Ionisation energy and electron affinity for a set of films with (001) faces

For 20 films with (001) faces, the ionisation energy and electron affinity were calculated with PBE, using Quantum ESPRESSO, and are collected in the table below. All crystal structures had first been relaxed with PBEsol, and the calculations start from these.

```
crystal        crystal structure                     film  ionisation energy (eV)  electron affinity (eV)
ZrO2(001)                 P2_1/c                    7.8 Å                     7.1                    3.21
Sn(001)                  diamond         16.3 Å, H-capped                     4.5                    4.47
LiCl(001)              rock salt                   15.4 Å                     7.1                    1.11
SiO2(001)                 rutile                    4.0 Å                     6.9                    4.91
TaNO(001)                 P2_1/c                    7.7 Å                     6.9                    4.99
Ge(001)                  diamond          5.7 Å, H-capped                     5.1                    3.28
Al2SiO5(001)                Cmcm                    4.5 Å                     5.2                    2.40
MnO2(001)                   Pnma                    9.2 Å                     6.5                    6.10
TaAlO4(001)                 C2/m                   12.3 Å                     6.8                    2.90
GeO2(001)                 rutile                    4.3 Å                     6.8                    6.24
MgO(001)               rock salt                   16.8 Å                     5.2                    1.49
LiAlO2(001)             P4_12_12                    7.8 Å                     6.3                    2.47
Si(001)                  diamond          5.4 Å, H-capped                     5.4                    3.38
Sc2AlN3(001)              I4/mmm                   19.5 Å                     3.1                    2.99
In3Tl2I5(001)                  –  12 Å, Tl at the surface                     5.0                    3.43
CsCl(001)              rock salt                    3.5 Å                     5.7                    1.23
LuN(001)               rock salt                    7.0 Å                     3.2                    2.85
BaH2(001)                   Pnma                    7.8 Å                     3.7                    1.03
ScN(001)               rock salt                    4.5 Å                     3.3                    2.83
NaCl(001)              rock salt                   14.0 Å                     6.7                    1.60
```

Of the crystals in the table, GeO2(001) has the largest electron affinity (6.24 eV) and BaH2(001) has the smallest electron affinity (1.03 eV). No clear connection between the electron affinity and the ionisation energy can be read from this table. Averaged over the 3 crystals that contain chlorine, the electron affinity comes to 1.31 eV, compared with 3.47 eV for the rest.